The densities of states near the Fermi level of 8 crystals of space group Pmmm were calculated with optB88-vdW in SIESTA 5.4.2, and the results are collected in the following table. The crystal structures used here had been relaxed beforehand with another method, LDA. Only the mean atomic mass does not stem from the calculations, since the formula already determines it.

```
crystal      mean atomic mass (u)  DOS within 0.2 eV of the Fermi level (states/eV per atom)
ZrVSi2                       49.6                                                       0.73
ZrNbSi2                      60.1                                                       0.55
MnFe2Ni2Pd3                  75.4                                                       0.91
Fe2CoNi2Pd3                  75.9                                                       0.61
Fe2Ni2Pd3Rh                  81.4                                                       0.76
ZrHfSi2                      81.5                                                       0.41
ZrWSi2                       82.8                                                       0.55
Fe2Ni2Pd3Ir                  92.6                                                       0.93
```

If we compare the mean atomic mass with the density of states near the Fermi level, no clear pattern emerges from these crystals. A similar mean atomic mass does not guarantee a similar density of states near the Fermi level. For Fe2Ni2Pd3Rh and ZrWSi2 the mean atomic mass is 81.4 u and 82.8 u, but the density of states near the Fermi level is 0.76 states/eV per atom and 0.55 states/eV per atom.